A table of density, density of states near the Fermi level and volume per atom for crystals of space group P4/mmm

Each row is one of 16 crystals of space group P4/mmm, and the columns give its density, density of states near the Fermi level and volume per atom as calculated with r2SCAN using VASP 6.6.1.

```
crystal,density (g/cm³),DOS within 0.2 eV of the Fermi level (states/eV per atom),volume per atom (Å³)
Al5PtW2,9.7,0.504,14.987
TaGa,12.7,0.389,16.332
Ta3Ru,15.9,0.380,16.857
CuPbTe2,7.8,0.629,28.141
Li3Sb,3.2,0.456,18.606
SrNb2PbO6,7.2,0.306,13.270
HfTaN2,14.6,0.382,11.051
MgCd4Ag5,9.1,0.241,18.592
NaRu2BiO6,7.4,0.469,11.871
Pt2TeSe,12.5,0.496,19.839
Cd2TeSe,7.0,0.284,25.742
TaCo6W,13.0,0.866,11.486
TiNbRu2,9.4,0.698,15.081
VRuSi2,6.9,0.771,12.546
AlCo5Si4,6.8,0.144,10.662
CaSnBi2,8.1,0.496,29.555
```

TaCo6W has the highest density of states near the Fermi level, 0.866 states/eV per atom, and AlCo5Si4 the lowest, 0.144 states/eV per atom. There is no clear tendency between density of states near the Fermi level and density among these crystals.